## Worked example: density of states near the Fermi level and work function of films that contain palladium

Using SIESTA 5.4.2 at the LDA level, we computed the density of states near the Fermi level and work function of 8 films that contain palladium. The table collects these results. Each crystal structure was first relaxed with PBEsol, and the calculations started from these geometries.

```json
[
  {"crystal": "Pd2RhIr(010)", "crystal structure": "C2/m", "film": "5.4 Å", "DOS within 0.2 eV of the Fermi level (states/eV per atom)": 1.7, "work function (eV)": 5.125},
  {"crystal": "NiPd(001)", "crystal structure": "C2/m", "film": "13.0 Å", "DOS within 0.2 eV of the Fermi level (states/eV per atom)": 1.7, "work function (eV)": 5.240},
  {"crystal": "NiPdSiGe(100)", "crystal structure": "Pmn2_1", "film": "3.4 Å", "DOS within 0.2 eV of the Fermi level (states/eV per atom)": 0.5, "work function (eV)": 4.809},
  {"crystal": "Ni4PdSi5(001)", "crystal structure": "–", "film": "14 Å, Pd at the surface", "DOS within 0.2 eV of the Fermi level (states/eV per atom)": 0.3, "work function (eV)": 4.627},
  {"crystal": "CaPd2As2(100)", "crystal structure": "I4/mmm", "film": "4.3 Å", "DOS within 0.2 eV of the Fermi level (states/eV per atom)": 0.4, "work function (eV)": 4.184},
  {"crystal": "Pd2SiGe(010)", "crystal structure": "Pmc2_1", "film": "18.5 Å", "DOS within 0.2 eV of the Fermi level (states/eV per atom)": 0.4, "work function (eV)": 4.481},
  {"crystal": "CoPdSi2(001)", "crystal structure": "P2_1", "film": "9.2 Å", "DOS within 0.2 eV of the Fermi level (states/eV per atom)": 0.6, "work function (eV)": 4.908},
  {"crystal": "PdPt(101)", "crystal structure": "P4/mmm", "film": "11.2 Å", "DOS within 0.2 eV of the Fermi level (states/eV per atom)": 2.0, "work function (eV)": 5.788}
]
```

Of the crystals in the table, PdPt(101) has the highest density of states near the Fermi level, 2.0 states/eV per atom, and Ni4PdSi5(001) has the lowest, 0.3 states/eV per atom. Crystals with a larger work function mostly have a higher density of states near the Fermi level as well, although this is a tendency rather than a strict rule. A counterexample is found in Ni4PdSi5(001) and CaPd2As2(100): 4.627 eV against 4.184 eV in work function, so Ni4PdSi5(001) has the larger work function, but 0.3 states/eV per atom against 0.4 states/eV per atom in density of states near the Fermi level, so its density of states near the Fermi level is lower. Among the crystals that contain silicon, 4 in number, the density of states near the Fermi level averages 0.5 states/eV per atom. The other crystals average 1.4 states/eV per atom.